Point defects in crystals that contain ruthenium: maximum shift of a host atom and defect formation energy

The table lists the maximum shift of a host atom and defect formation energy of 12 point defects in crystals that contain ruthenium, calculated with PET-OMat-S in UPET.

```
crystal,crystal structure,defect,max. shift of a host atom (Å),defect formation energy (eV)
Al2Ru,I4/mmm,"Al-on-Ru antisite, cell of 27 atoms",0.05,3.909
YRu2Si2,I4/mmm,"Y-on-Ru antisite, cell of 25 atoms",0.27,3.075
Ru6WMo,P-6m2,"Ru vacancy (site 2 of 2), cell of 23 atoms",0.04,2.545
CoRu2Mo,P4/mmm,"Co vacancy, cell of 31 atoms",0.02,2.534
FeRuS4,P2/m,"Fe vacancy, +1.5% biaxial strain in the (010) plane, cell of 23 atoms",0.09,2.105
PdRuSi4,R-3m,"Si-on-Pd antisite, cell of 24 atoms",0.05,1.698
Al2NiRu,P4/mmm,"Al-on-Ru antisite, cell of 32 atoms",0.10,1.315
Ru4Ge3C,R3,"Ru vacancy (site 2 of 2), cell of 31 atoms",0.43,1.182
Al2CoRu,Heusler,"Al-on-Ru antisite, cell of 32 atoms",0.08,1.052
ThRu2,I4_1/amd,"Th-on-Ru antisite, +1% biaxial strain in the (001) plane, cell of 24 atoms",0.20,0.401
Y2NiRu3,R-3m,"H interstitial, cell of 25 atoms",0.12,0.122
IrRu,R-3m,"Ru-on-Ir antisite, cell of 32 atoms",0.01,0.094
```

The Al-on-Ru antisite in Al2Ru has the highest defect formation energy in the table, 3.909 eV, and the Ru-on-Ir antisite in IrRu has the lowest defect formation energy, 0.094 eV. In this table the defect formation energy and the maximum shift of a host atom show no clear relation.